Calculated values of the maximum atomic spin moment, change in volume per atom and gap between filled and empty levels for 6 point defects in crystals that contain fluorine are summarized below. The calculations used PBEsol as implemented in GPAW.

\begin{tabular}{lrrrrr}
\hline
crystal & crystal structure & defect & max. spin moment of an atom (μB) & change in volume (\%) & gap between filled and empty levels (eV) \\
\hline
PbF2 & Pnma & 12.5\% In & 0.301 & -1.0 & 0.34 \\
K2PtF6 & P-3m1 & 5.56\% O & 0.382 & 0.5 & 0.26 \\
BaAlBO3F2 & P-62c & 25\% La & 0.398 & -1.6 & 0.00 \\
NaAsF6 & R-3 & Mo-doped, cell of 32 atoms & 0.812 & 6.3 & 0.00 \\
YF3 & ReO3 type & Mn-doped, cell of 32 atoms & 3.658 & -3.5 & 0.00 \\
MnF2 & P4\_2/mnm & Ni-doped, cell of 24 atoms & 4.415 & -2.4 & 0.95 \\
\hline
\end{tabular}

Sorting the crystals by change in volume per atom does not bring any clear order into their gaps between filled and empty levels.